Calculated band gap and electron affinity for films that contain silicon

I ran PBEsol calculations in VASP for 19 films that contain silicon and collected their band gap and electron affinity in the table below.

| crystal | crystal structure | film | band gap (eV) | electron affinity (eV) |
|---|---|---|---|---|
| Si3GeC2(100) | Imm2 | 7.8 Å | 0.158 | 5.01 |
| ZrSiC2(10-10) | P6_3mc | 14.3 Å | 0.243 | 3.00 |
| SiN2(110) | Pa-3 | 9.4 Å | 0.518 | 5.00 |
| TiSiO4(100) | Pmn2_1 | 4.2 Å | 0.535 | 6.08 |
| SiSnSeO3(010) | – | 9 Å, Se at the surface | 0.674 | 4.82 |
| SiGe4Sn(010) | Imm2 | 8.2 Å, H-capped | 0.760 | 3.58 |
| Si5Ge(010) | Imm2 | 11.6 Å, H-capped | 0.834 | 3.72 |
| Cu2SiS3(110) | Cmc2_1 | 10.9 Å | 1.049 | 4.33 |
| SiGeSn2(11-20) | R3m | 4.2 Å, H-capped | 1.639 | 3.34 |
| SiSn(100) | Ama2 | 4.2 Å, H-capped | 1.846 | 3.16 |
| Si3Sn(11-20) | R3m | 4.0 Å, H-capped | 1.965 | 3.07 |
| Mg2Si3GeN6(110) | – | 10 Å, Ge at the surface | 2.108 | 3.37 |
| GeSiC2(11-20) | R3m | 4.7 Å, H-capped | 2.695 | 2.28 |
| NaSi2N3(110) | Cmc2_1 | 4.8 Å | 2.807 | 1.44 |
| MgSiN2(010) | Pna2_1 | 16.2 Å | 3.060 | 2.48 |
| MgSiO3(100) | Pnma | 4.9 Å | 3.334 | 2.66 |
| Y2Si2O7(110) | C2/m | 16.1 Å | 4.279 | 2.10 |
| SiO2(100) | rutile | 12.6 Å | 4.665 | 3.92 |
| Al2Si2O7(001) | – | 9 Å, Al at the surface | 4.750 | 2.21 |

As a rule in this table, a larger band gap goes together with a smaller electron affinity. An exception is SiO2(100): its band gap is larger than that of ZrSiC2(10-10) (4.665 eV against 0.243 eV), yet its electron affinity is larger (3.92 eV against 3.00 eV). TiSiO4(100) has the largest electron affinity in the table, 6.08 eV, and NaSi2N3(110) has the smallest electron affinity, 1.44 eV.